**Table of maximum atomic spin moment and density of states near the Fermi level for crystals that contain vanadium**

The maximum atomic spin moment and density of states near the Fermi level of 11 crystals that contain vanadium were calculated with LDA in GPAW 26.7.0 and are tabulated below.

\begin{tabular}{lrr}
\hline
crystal & max. spin moment of an atom (μB) & DOS within 0.2 eV of the Fermi level (states/eV per atom) \\
\hline
HfTiVO6 (P3m1) & 1.0 & 0.315 \\
VFe (CsCl type) & 0.7 & 1.456 \\
BaVCdO4 (I4mm) & 0.6 & 0.429 \\
VNiSi (half-Heusler) & 0.6 & 1.365 \\
BaCaVO4 (I4mm) & 0.6 & 0.384 \\
VWO5 (Amm2) & 0.5 & 0.425 \\
BaMgVO4 (I4mm) & 0.5 & 0.477 \\
VBeFe2 (Heusler) & 0.4 & 0.929 \\
NbVTeS3 (P3m1) & 0.2 & 0.860 \\
VSe2 (CdI2 type) & 0.0 & 0.758 \\
Zr2VN3 (I4/mmm) & 0.0 & 0.565 \\
\hline
\end{tabular}

HfTiVO6 has the lowest density of states near the Fermi level (0.315 states/eV per atom), and VFe the highest (1.456 states/eV per atom). The maximum atomic spin moment of these crystals shows no clear dependence on their density of states near the Fermi level. For the 5 crystals that contain oxygen, the mean density of states near the Fermi level is 0.406 states/eV per atom, against 0.989 states/eV per atom for the others.